Table of maximum shift of a host atom, outward shift of the neighbours, gap between filled and empty levels and defect formation energy for point defects in crystals that contain cadmium

The table lists maximum shift of a host atom, outward shift of the neighbours, gap between filled and empty levels and defect formation energy for 13 point defects in crystals that contain cadmium, calculated with PBEsol in VASP 6.6.1.

```
crystal      crystal structure                                                                        defect  max. shift of a host atom (Å)  mean outward shift of neighbours (Å)  gap between filled and empty levels (eV)  defect formation energy (eV)
Zn4CdS5                    R3m                                     S vacancy (site 2 of 5), cell of 29 atoms                          0.589                                -0.238                                      1.59                           3.8
CdPb2SeS2                 P3m1                             Se-on-Pb antisite (next to 6 S), cell of 24 atoms                          0.489                                -0.092                                      0.51                           1.8
Cd3HgSe4                    Pm  Cd-on-Hg antisite, −1.2% biaxial strain in the (100) plane, cell of 32 atoms                          0.020                                -0.019                                      0.18                          -0.8
HgCdTe2                   P3m1                                                  Cd vacancy, cell of 35 atoms                          0.349                                -0.297                                      0.00                           2.1
MgZnCdO3                  P3m1                                           Cd-on-Zn antisite, cell of 24 atoms                          0.110                                 0.098                                      0.88                           1.1
Cs2CdPbF6                Fm-3m                                                  Cs vacancy, cell of 39 atoms                          0.176                                 0.175                                      0.00                           4.4
Be3CdSe3S                  R3m                                            Cd-on-S antisite, cell of 32 atoms                          0.376                                 0.345                                      0.31                           4.9
CdZnS2                    P3m1                           S vacancy (next to 1 Cd and 3 Zn), cell of 31 atoms                          0.974                                -0.178                                      1.27                           3.3
Sc2CdO4                 spinel                                           Sc-on-Cd antisite, cell of 28 atoms                          0.158                                -0.157                                      0.00                          -3.6
ZnCdSn2O6                   R3                                           Zn-on-Cd antisite, cell of 40 atoms                          0.152                                -0.099                                      1.18                          -0.3
CdPbTeSe                   R3m   Se-on-Te antisite, +3% biaxial strain in the (0001) plane, cell of 28 atoms                          0.188                                -0.130                                      0.15                          -0.3
ZnCdSe2                    R3m   Cd-on-Zn antisite, +2% biaxial strain in the (0001) plane, cell of 28 atoms                          0.156                                 0.152                                      0.65                           0.0
Zn2CdHg3Te6                 Cm                             Hg-on-Zn antisite (site 2 of 2), cell of 24 atoms                          0.169                                 0.136                                      0.02                           0.5
```

A larger maximum shift of a host atom tends to go with a higher defect formation energy in this set. The trend breaks for the Se-on-Pb antisite in CdPb2SeS2 and the Cs vacancy in Cs2CdPbF6. Although the maximum shift of a host atom of the Se-on-Pb antisite in CdPb2SeS2 is larger, at 0.489 Å against 0.176 Å, its defect formation energy of 1.8 eV is lower than the 4.4 eV of the Cs vacancy in Cs2CdPbF6. The maximum shift of a host atom barely differs between the Sc-on-Cd antisite in Sc2CdO4 (0.158 Å) and the Cd-on-Zn antisite in ZnCdSe2 (0.156 Å). The defect formation energy does: -3.6 eV against 0.0 eV.

The defects carry no charge. Each energy assumes atoms are exchanged with the pure elements.